The table below gives the effective hole mass and band gap of 11 crystals that contain oxygen, calculated with LDA in CP2K 2026.2. The structures used had previously been relaxed with PBEsol. Mean atomic masses are taken from the formulae and do not come from the calculations.

```
crystal    structure  hole mass (mₑ)  band gap (eV)  mean atomic mass (u)
SiO2        P4_12_12             1.7           6.81                  20.0
Al3GaO6           R3             1.7           4.68                  24.7
ScAl2GaO6         R3             1.6           4.55                  26.5
ZnSiO3          Ibam             1.6           3.49                  28.3
AlGaO3            Cm             3.7           3.09                  28.9
Mn2SeSO8        Amm2             1.1           0.49                  29.1
VGaO4           Cmmm             1.8           0.34                  30.8
Mg2Zn3O5       I-4m2             0.8           1.29                  32.5
Zn6CdO7         Imm2             0.2           0.33                  44.0
KYSn2O6        I-42m             1.1           1.42                  46.1
PbGeO3          C2/m             0.6           1.05                  65.6
```

The band gap ranges from 0.33 eV for Zn6CdO7 to 6.81 eV for SiO2. On the whole, a higher mean atomic mass goes with a smaller band gap. The tendency does not hold for KYSn2O6 and Mn2SeSO8. Here the crystal with the higher mean atomic mass, KYSn2O6 (46.1 u against 29.1 u), has the larger band gap (1.42 eV against 0.49 eV). PbGeO3 and VGaO4 likewise break the trend. The mean atomic mass of PbGeO3 is higher, at 65.6 u compared with 30.8 u, whereas its band gap is larger: 1.05 eV against 0.34 eV for VGaO4. With LDA, calculated band gaps tend to fall below the measured values.